The table lists the substitution energy, distance to the site's neighbours and change in volume per atom of 10 point defects in crystals that contain tellurium, calculated with PBE in VASP 6.6.1.

```
crystal,crystal structure,defect,substitution energy (eV),mean distance to neighbours (Å),change in volume (%)
InAuTeSe,R3m,"Cd-doped, cell of 28 atoms",-0.29,2.831,-0.9
ZnHgTeSe,Pmm2,"Br-doped, cell of 32 atoms",-0.28,2.977,0.8
Hg2TeSe,P3m1,"Mn-doped, cell of 36 atoms",-0.20,2.654,-1.1
AgSbTe2,R-3m,"Pb-doped, cell of 28 atoms",-0.17,3.180,2.6
Pb2TeS,R-3m,"Se-doped, −1.5% biaxial strain in the (0001) plane, cell of 28 atoms",-0.05,3.092,0.5
Sn3TeSe2,P-3m1,"Br-doped, cell of 24 atoms",-0.05,3.238,1.1
Pd2Te2SeS,Pm,"P-doped, cell of 24 atoms",0.55,2.525,-1.5
Cd2TeSe,R3m,"I-doped, cell of 28 atoms",0.66,3.128,3.5
ZrTe,NiAs type,"Br-doped, cell of 36 atoms",0.85,2.917,-0.6
Mg2Zn2TeS3,Amm2,"Ga-doped, cell of 32 atoms",1.16,2.587,1.2
```

Of all entries, I-doped Cd2TeSe reaches the largest change in volume per atom (3.5 %), while P-doped Pd2Te2SeS shows the smallest (−1.5 %). Crystals with a larger distance to the site's neighbours mostly have a larger change in volume per atom as well. Se-doped Pb2TeS departs from this tendency: its distance to the site's neighbours is larger than that of Ga-doped Mg2Zn2TeS3 (3.092 Å against 2.587 Å), yet its change in volume per atom is smaller (0.5 % against 1.2 %).